Table of ionisation energy, electron affinity and minimum direct gap for films with (001) faces

This entry collects ionisation energy, electron affinity and minimum direct gap for 6 films with (001) faces. The values come from PBE calculations carried out in GPAW 26.7.0.

| crystal | crystal structure | film | ionisation energy (eV) | electron affinity (eV) | minimum direct gap (eV) |
|---|---|---|---|---|---|
| NaMgAs(001) | P4/nmm | 21.6 Å | 3.0 | 2.02 | 0.99 |
| WSBr(001) | F-43m | 15.1 Å | 4.6 | 3.99 | 0.58 |
| Si(001) | diamond | 17.8 Å, H-capped | 4.9 | 3.95 | 0.92 |
| Sc2AlN3(001) | – | 14 Å, Al at the surface | 5.3 | 5.08 | 0.25 |
| TaNO(001) | C2/m | 19.3 Å | 6.0 | 4.35 | 1.86 |
| RbBH4(001) | – | 10 Å, H at the surface | 6.5 | 0.95 | 5.60 |

There is a broad tendency for the electron affinity to fall as the minimum direct gap rises, with some exceptions. Compare TaNO(001) and Si(001): the minimum direct gap is larger for TaNO(001) (1.86 eV as opposed to 0.92 eV), yet the electron affinity of TaNO(001) is larger, at 4.35 eV against 3.95 eV. The largest electron affinity here belongs to Sc2AlN3(001) (5.08 eV), and the smallest to RbBH4(001) (0.95 eV).